# The minimum direct gaps of crystals that contain gallium

The table below holds 10 crystals that contain gallium. Its columns give the minimum direct gaps. The values come from calculations with PBE in ABINIT. Unlike the other columns, the mean atomic mass is not computed. It is taken from the formula.

```
crystal	structure	mean atomic mass (u)	minimum direct gap (eV)
Al3GaO6	R3	24.67	4.602
Al3GaO6	R-3	24.67	4.638
Al3Ga5N8	P3m1	33.85	2.342
Al3Ga2InN6	P31m	34.94	2.041
AlGa2SbP2	Cm	58.36	0.832
Y3Al3Ga2N8	P3m1	37.45	1.900
Ga3InN4	Amm2	47.50	0.639
LaGaO3	R-3c	51.33	3.437
AlGa2AsP2	Imm2	50.55	1.418
ScAlGaInO6	R3	35.25	2.900
```

A higher mean atomic mass usually means a smaller minimum direct gap in this table. The link is a tendency, not an exact one. An exception appears with LaGaO3 and Al3Ga2InN6. Of the two, LaGaO3 has the higher mean atomic mass: 51.33 u versus 34.94 u. Its minimum direct gap, however, is larger: 3.437 eV versus 2.041 eV. Consider the 4 crystals that contain oxygen. Their minimum direct gap averages 3.894 eV. For all other crystals, the average is 1.529 eV.